Formation energy and density of states near the Fermi level for a set of crystals that contain tantalum

Using SIESTA 5.4.2 and PBEsol, we calculated the formation energy and density of states near the Fermi level of 11 crystals that contain tantalum, and the table that follows lists them for each crystal.

```json
[
  {"crystal": "TiTaC2", "structure": "I4_1/amd", "formation energy (eV/atom)": -0.923, "DOS within 0.2 eV of the Fermi level (states/eV per atom)": 0.28},
  {"crystal": "TaMoSi", "structure": "P-62m", "formation energy (eV/atom)": -0.582, "DOS within 0.2 eV of the Fermi level (states/eV per atom)": 0.35},
  {"crystal": "TiTaSi4", "structure": "Amm2", "formation energy (eV/atom)": -0.542, "DOS within 0.2 eV of the Fermi level (states/eV per atom)": 0.43},
  {"crystal": "Ta2WCN2", "structure": "Amm2", "formation energy (eV/atom)": -1.078, "DOS within 0.2 eV of the Fermi level (states/eV per atom)": 0.06},
  {"crystal": "Ti3Ta2Cu5", "structure": "P3m1", "formation energy (eV/atom)": 0.178, "DOS within 0.2 eV of the Fermi level (states/eV per atom)": 0.95},
  {"crystal": "TaGaPt2", "structure": "Heusler", "formation energy (eV/atom)": -0.479, "DOS within 0.2 eV of the Fermi level (states/eV per atom)": 0.62},
  {"crystal": "TaMo2", "structure": "CdI2 type", "formation energy (eV/atom)": -0.114, "DOS within 0.2 eV of the Fermi level (states/eV per atom)": 0.50},
  {"crystal": "TaNbMo2", "structure": "Heusler", "formation energy (eV/atom)": -0.159, "DOS within 0.2 eV of the Fermi level (states/eV per atom)": 0.58},
  {"crystal": "LaTaCoAu", "structure": "Amm2", "formation energy (eV/atom)": 0.082, "DOS within 0.2 eV of the Fermi level (states/eV per atom)": 0.85},
  {"crystal": "HfTaNb2C4", "structure": "P4/mmm", "formation energy (eV/atom)": -0.792, "DOS within 0.2 eV of the Fermi level (states/eV per atom)": 0.31},
  {"crystal": "Ti3Ta2", "structure": "P3m1", "formation energy (eV/atom)": 0.131, "DOS within 0.2 eV of the Fermi level (states/eV per atom)": 1.38}
]
```

There is a general tendency in the table for the formation energy to increase as the density of states near the Fermi level increases. Contrary to this tendency, TaGaPt2 has a higher density of states near the Fermi level than TaMo2 (0.62 states/eV per atom against 0.50 states/eV per atom), while its formation energy is lower (−0.479 eV/atom against −0.114 eV/atom). For the 3 crystals in the table that contain carbon, the formation energy averages −0.931 eV/atom. The other crystals have a mean formation energy of −0.186 eV/atom. Of all the crystals here, Ti3Ta2Cu5 has the highest formation energy (0.178 eV/atom), while Ta2WCN2 has the lowest (−1.078 eV/atom).